Calculated elastic constant C11, elastic constant C44 and elastic constant C13 of crystals that contain manganese

We calculated the elastic constant C11, elastic constant C44 and elastic constant C13 of 12 crystals that contain manganese. The method was PET-OMat-S. The calculations ran in UPET. The column with the mean atomic mass needs no calculation. The formula determines it.

| crystal | mean atomic mass (u) | C11 (GPa) | C44 (GPa) | C13 (GPa) |
|---|---|---|---|---|
| Li3Mn (P4/mmm) | 19 | 57.79 | 15 | 11.7 |
| Ti2MnPbO6 (R3) | 45 | 238.00 | 29 | 58.7 |
| Mn2Fe4CoPt (P4/mmm) | 73 | 208.08 | 104 | 164.7 |
| Ba2MnCoO5 (P4/mmm) | 52 | 199.56 | 60 | 55.0 |
| Mn3CoTe4 (P-3m1) | 92 | 79.29 | 30 | 35.4 |
| La2MnAlO6 (P4/mmm) | 46 | 289.15 | 102 | 130.4 |
| Mn2Fe5Co3 (P4/mmm) | 57 | 243.36 | 120 | 150.4 |
| Li2MnZnO4 (P-6m2) | 25 | 140.65 | 56 | 64.6 |
| YMnC (P4/nmm) | 52 | 227.33 | 43 | 51.6 |
| Mn3FePt12 (P4/mmm) | 160 | 259.32 | 100 | 158.0 |
| Mn2Ir7 (P-31m) | 162 | 483.13 | 150 | 89.3 |
| MnPd4 (I4/mmm) | 96 | 149.49 | 78 | 83.3 |

The elastic constant C44 and the elastic constant C13 tend to rise together. There may be exceptions. The tendency does not hold for Mn2Ir7 and Mn3FePt12. The elastic constant C44 of Mn2Ir7 is 150 GPa, that of Mn3FePt12 is 100 GPa. The elastic constant C13 of Mn2Ir7 is 89.3 GPa, that of Mn3FePt12 is 158.0 GPa, so it is lower for Mn2Ir7. No crystal in the table has an elastic constant C13 above that of Mn2Fe4CoPt, which is 164.7 GPa. No crystal has one below that of Li3Mn, which is 11.7 GPa. The mean elastic constant C13 is 157.7 GPa for the 3 crystals that contain iron. It is 64.4 GPa for the others.